Calculated values of maximum gap near the Fermi level and maximum atomic spin moment for 13 point defects in crystals that contain silicon are collected in the table. All calculations used PBE+D3(BJ) and were run in GPAW. Before these calculations, the geometries were relaxed with PBEsol.

\begin{tabular}{lrrrr}
\hline
crystal & crystal structure & defect & max. gap near the Fermi level (eV) & max. spin moment of an atom (μB) \\
\hline
Si3SnO8 & C2 & Al-doped, cell of 24 atoms & 3.3 & 0.1 \\
ZnSiO3 & R32 & Si vacancy, cell of 39 atoms & 3.6 & 0.2 \\
SiGeO4 & P-42\_1m & 12.5\% N & 2.1 & 0.3 \\
SiGe5N8 & Pm & Ge vacancy (site 5 of 5), cell of 27 atoms & 1.7 & 0.4 \\
Si2GeO6 & C2 & 12.5\% B & 4.4 & 0.2 \\
Li2SiO3 & Cmc2\_1 & In-doped, cell of 36 atoms & 4.0 & 0.2 \\
SnSiO4 & Cmmm & Si vacancy, +0.8\% biaxial strain in the (001) plane, cell of 23 atoms & 2.2 & 0.4 \\
Si3N4 & P6\_3/m & 12.5\% C & 2.8 & 0.2 \\
SiGeN2O & Cm & P-doped, cell of 30 atoms & 1.8 & 0.3 \\
Si3Ge3N8 & Pm & Ge vacancy (site 1 of 3), cell of 27 atoms & 2.6 & 0.3 \\
SiO2 & Ima2 & 12.5\% N & 5.0 & 0.3 \\
Ge2SiN4 & P2\_1/m & Si vacancy, cell of 27 atoms & 2.1 & 0.4 \\
Si3GeO8 & C2/m & 12.5\% N & 2.7 & 0.3 \\
\hline
\end{tabular}

No crystal in the table exceeds SiO2 with 12.5% N in maximum gap near the Fermi level, at 5.0 eV, and none falls below the Ge vacancy in SiGe5N8, at 1.7 eV. Crystals with a larger maximum gap near the Fermi level tend to have a smaller maximum atomic spin moment.

One departure from this trend concerns SiO2 with 12.5% N and Si3N4 with 12.5% C. Although the maximum gap near the Fermi level of SiO2 with 12.5% N is larger (5.0 eV versus 2.8 eV), its maximum atomic spin moment is larger (0.3 μB versus 0.2 μB). A mean maximum gap near the Fermi level of 2.2 eV is found for the 5 crystals that contain nitrogen, compared with 3.4 eV for all others.